### Crystals of space group Cmc2_1 and their maximum atomic spin moments

The table holds calculated maximum atomic spin moments. It covers 13 crystals of space group Cmc2_1. The calculations used r2SCAN in VASP. The crystal structures were relaxed beforehand with a different method, PBE+U. The mass column needs no calculation. The formula fixes it.

| crystal | mean atomic mass (u) | max. spin moment of an atom (μB) |
|---|---|---|
| Mn2Bi3O7 | 70.73 | 4.20 |
| Cd2CoBiO6 | 58.87 | 2.90 |
| La3NiO6 | 57.14 | 1.88 |
| BaTa2V2O9 | 53.22 | 1.90 |
| SrTa2V2O9 | 49.67 | 1.91 |
| Fe2Sb3O7 | 49.08 | 3.77 |
| Y3CrO6 | 41.47 | 2.83 |
| ZnFeMo3O8 | 41.31 | 3.80 |
| CsCrFe4O7 | 40.02 | 3.75 |
| K8VO6 | 30.65 | 0.93 |
| CaV2Mn2O7 | 30.32 | 4.44 |
| Ca3Mn2O7 | 28.51 | 2.84 |
| NaLiFeO2 | 23.55 | 3.59 |

Sorting by mean atomic mass gives no clear order in the maximum atomic spin moment. Split the table. The 3 crystals that contain manganese average 3.83 μB in maximum atomic spin moment. The others average 2.73 μB.